## Calculated minimum direct gaps of crystals that contain silicon

Using VASP and evGW@r2SCAN, we obtained the minimum direct gaps of 8 crystals that contain silicon, listed in the table that follows. Structural relaxation was carried out separately, with r2SCAN, ahead of these calculations. The mean atomic mass in the table is not a calculated quantity. It follows directly from the chemical formula.

```
crystal         mean atomic mass (u)  minimum direct gap (eV)
Si3GeO8 (Pmmm)                 23.74                      7.8
Si4GeC5 (P3m1)                 24.50                      4.3
ZnSiO3 (R-3)                   28.29                      7.6
Si4SnC5 (P3m1)                 29.11                      3.4
CrSi2 (P6_222)                 36.06                      0.9
Si3Ge (R3m)                    39.22                      2.0
MoSi2 (P6_222)                 50.71                      0.8
Si3Sn (R3m)                    50.74                      1.1
```

On the whole, the mean atomic mass falls as the minimum direct gap rises. ZnSiO3 and Si4GeC5 run against this pattern. ZnSiO3 has the larger minimum direct gap (7.6 eV vs. 4.3 eV), and still its mean atomic mass, 28.29 u, is higher than the 24.50 u found for Si4GeC5. The minimum direct gap ranges from 0.8 eV for MoSi2 to 7.8 eV for Si3GeO8.